**Computed values of effective electron mass and formation energy for crystals that contain yttrium**

The table lists the effective electron mass and formation energy of 16 crystals that contain yttrium, as calculated with r2SCAN in VASP.

```json
[
  {"crystal": "YScIn2N4", "structure": "P4mm", "electron mass (mₑ)": 0.34, "formation energy (eV/atom)": -1.003},
  {"crystal": "LiYO2", "structure": "P6_3/mmc", "electron mass (mₑ)": 0.53, "formation energy (eV/atom)": -3.119},
  {"crystal": "YAuO2", "structure": "P6_3/mmc", "electron mass (mₑ)": 0.47, "formation energy (eV/atom)": -2.495},
  {"crystal": "YCuS2", "structure": "R-3m", "electron mass (mₑ)": 0.70, "formation energy (eV/atom)": -1.538},
  {"crystal": "LaYSc2O6", "structure": "R32", "electron mass (mₑ)": 0.93, "formation energy (eV/atom)": -3.827},
  {"crystal": "CsYHgSe3", "structure": "Cmcm", "electron mass (mₑ)": 0.27, "formation energy (eV/atom)": -1.460},
  {"crystal": "YGaO3", "structure": "Pnma", "electron mass (mₑ)": 0.47, "formation energy (eV/atom)": -3.047},
  {"crystal": "Y3AlInN5", "structure": "R3m", "electron mass (mₑ)": 0.42, "formation energy (eV/atom)": -1.366},
  {"crystal": "Y2CdP2Br2", "structure": "R3m", "electron mass (mₑ)": 0.26, "formation energy (eV/atom)": -1.383},
  {"crystal": "Y5Al3N8", "structure": "C2/m", "electron mass (mₑ)": 0.34, "formation energy (eV/atom)": -1.547},
  {"crystal": "YInS2", "structure": "R3m", "electron mass (mₑ)": 0.58, "formation energy (eV/atom)": -1.622},
  {"crystal": "YSc2InN4", "structure": "Cm", "electron mass (mₑ)": 0.42, "formation energy (eV/atom)": -1.556},
  {"crystal": "YAlN2", "structure": "P4/mmm", "electron mass (mₑ)": 0.13, "formation energy (eV/atom)": -1.244},
  {"crystal": "YSc2In2N5", "structure": "Amm2", "electron mass (mₑ)": 0.34, "formation energy (eV/atom)": -1.210},
  {"crystal": "Y3ScZrHfO10", "structure": "Cm", "electron mass (mₑ)": 0.60, "formation energy (eV/atom)": -3.868},
  {"crystal": "LuYO3", "structure": "R-3c", "electron mass (mₑ)": 0.49, "formation energy (eV/atom)": -3.724}
]
```

The effective electron mass is mostly smaller where the formation energy is higher. An exception is formed by YCuS2 and YGaO3: the formation energy of YCuS2 (-1.538 eV/atom) is higher than that of YGaO3 (-3.047 eV/atom), yet its effective electron mass (0.70 mₑ) is larger than that of YGaO3 (0.47 mₑ). A further exception is given by YScIn2N4 and Y2CdP2Br2. The formation energy of YScIn2N4 (-1.003 eV/atom) is higher than that of Y2CdP2Br2 (-1.383 eV/atom), yet the effective electron mass of YScIn2N4 (0.34 mₑ) is larger than that of Y2CdP2Br2 (0.26 mₑ). The effective electron mass is 0.70 mₑ for YCuS2 and 0.34 mₑ for Y5Al3N8, a clear difference, even though the formation energy is almost the same (-1.538 eV/atom and -1.547 eV/atom). For the 6 crystals that contain oxygen, the formation energy averages -3.347 eV/atom, whereas the remaining crystals average -1.393 eV/atom.